### Computed values for crystals of space group Cmm2 that contain arsenic: lattice parameter c and band gap

The lattice parameter c and band gap of 10 crystals of space group Cmm2 that contain arsenic are shown below. They were computed with VASP 6.6.1 at the PBE level. The mean atomic mass is not a calculated result. It follows from the chemical formula.

```
crystal       mean atomic mass (u)   c (Å)  band gap (eV)
Cu3AsSe2S2                      61  5.4798           0.00
AlIn3As2N2                      69  5.5279           0.00
Cu2AuAsSe2S2                    78  5.5317           0.00
Al2In2AsP3                      56  5.7889           1.18
Ga2In2AsP3                      67  5.8230           0.41
Al2Ga2SbAs3                     67  5.8593           0.36
Al3InSb2As2                     74  6.0891           0.43
Ga3InSb2As2                     90  6.1080           0.00
In4As3P                         89  6.1286           0.00
Y3ZnTlAs2P2                     83  6.5604           0.98
```

The lattice parameter c ranges from 5.4798 Å for Cu3AsSe2S2 to 6.5604 Å for Y3ZnTlAs2P2. The lattice parameter c and the mean atomic mass tend to rise together. A larger lattice parameter c usually goes with a higher mean atomic mass. Al2Ga2SbAs3 goes against this tendency when set beside Cu2AuAsSe2S2. Its lattice parameter c is larger (5.8593 Å against 5.5317 Å). Its mean atomic mass is lower (67 u against 78 u).